# Data on crystals of two elements: Fermi velocity and maximum zone-centre phonon frequency without LO shift

The following data cover 10 crystals of two elements. Their Fermi velocity and maximum zone-centre phonon frequency without LO shift were calculated with PBEsol, using GPAW.

```
crystal             mean Fermi velocity (×10⁵ m/s)  max. phonon at Γ, no LO shift (cm⁻¹)
CaSi2 (R-3m)                                 4.090                                   421
NbZn3 (Cu3Au type)                           5.576                                   251
CuIr (P3m1)                                  4.136                                   253
TiZn3 (Fm-3m)                                3.581                                   251
LiAg (I4_1/amd)                              8.854                                   374
Al2Rh (P4/mmm)                               7.278                                   368
CuSe (wurtzite)                              4.736                                   234
InPb (CsCl type)                            13.246                                    79
Mg3Zn (Cu3Au type)                          10.824                                   281
YSe (rock salt)                              8.540                                   214
```

In this table the maximum zone-centre phonon frequency without LO shift and the Fermi velocity show no clear relation. Of the crystals listed, CaSi2 has the highest maximum zone-centre phonon frequency without LO shift (421 cm⁻¹) and InPb the lowest maximum zone-centre phonon frequency without LO shift (79 cm⁻¹).